## Crystals of four elements compared by volumes per atom

This table covers 7 crystals of four elements. Its columns give the volumes per atom, computed with PBE+U using VASP. The mean atomic mass is the exception among the columns. It follows from the formula alone.

\begin{tabular}{lrr}
\hline
crystal & mean atomic mass (u) & volume per atom (Å³) \\
\hline
SrMn3Cr4O12 (Im-3) & 32.6 & 10.56 \\
BaErNi2O5 (P4/mmm) & 55.8 & 12.70 \\
Ba2FeSi2O7 (P-42\_1m) & 41.6 & 15.93 \\
BaV2Ge2O8 (P-3m1) & 39.4 & 18.40 \\
GdErIr2Ge4 (Immm) & 124.9 & 19.33 \\
EuNb6GeSn4 (R-3m) & 104.7 & 21.36 \\
Zn5PbTe3Se3 (P3m1) & 96.2 & 28.11 \\
\hline
\end{tabular}

Zn5PbTe3Se3 has the largest volume per atom here, 28.11 Å³. SrMn3Cr4O12 has the smallest, 10.56 Å³. Put the volume per atom next to the mean atomic mass. Where the volume per atom is larger, the mean atomic mass is mostly higher as well. Compare BaV2Ge2O8 with BaErNi2O5. The volume per atom is 18.40 Å³ for BaV2Ge2O8 and 12.70 Å³ for BaErNi2O5. The mean atomic mass is 39.4 u for BaV2Ge2O8 and 55.8 u for BaErNi2O5. So here the trend breaks, since the mean atomic mass of BaV2Ge2O8 is lower. Group the crystals. The 4 that contain oxygen have a mean volume per atom of 14.40 Å³. The remaining ones have a mean of 22.93 Å³. We should keep in mind that not all of these crystals may be makeable. Calculations of this kind cannot show that. Some exist only on paper.